Worked example: minimum direct gap and electron affinity for films that contain lead

We consider 10 films that contain lead. For each of them, minimum direct gap and electron affinity were calculated with LDA, using VASP. All crystal structures had been optimized with PBEsol before the calculations.

```
crystal         crystal structure    film  minimum direct gap (eV)  electron affinity (eV)
CaPbS2(11-20)                R-3m   8.1 Å                      1.8                     2.9
GePbSeS(010)               Pmn2_1  11.5 Å                      0.8                     3.3
PbSO3(010)                 P2_1/m  10.6 Å                      3.0                     3.4
PbClF(100)                 P4/nmm   4.1 Å                      3.7                     3.6
Pb3SeS2(010)                 Immm  12.0 Å                      1.0                     3.7
SnPb4Se5(110)              I4/mmm  12.1 Å                      0.6                     3.9
Pb5SeS4(010)                 Immm   8.9 Å                      0.7                     3.9
PbI2(001)                  rutile   7.1 Å                      1.5                     4.3
Pb2SeS(11-20)                P3m1  10.4 Å                      0.5                     4.4
SiGe2Pb(11-20)               P3m1  10.4 Å                      0.4                     4.6
```

Look at the column for the minimum direct gap. Its largest entry, 3.7 eV, is that of PbClF(100). Its smallest entry, 0.4 eV, is that of SiGe2Pb(11-20). There is a general trend between the electron affinity and the minimum direct gap. It is not strict, but a larger electron affinity mostly means a smaller minimum direct gap.

An exception to the trend: PbClF(100) has a larger electron affinity than CaPbS2(11-20) (3.6 eV against 2.9 eV), but a larger minimum direct gap (3.7 eV against 1.8 eV). We find the same kind of exception for PbI2(001) and GePbSeS(010). Here PbI2(001) has the larger electron affinity, 4.3 eV compared with 3.3 eV. Its minimum direct gap should then follow the tendency. Instead, the minimum direct gap of PbI2(001) is larger, at 1.5 eV compared with 0.8 eV for GePbSeS(010). We now average the minimum direct gap over two groups. For the 5 crystals that contain selenium, the mean is 0.7 eV. For all others it is 2.1 eV.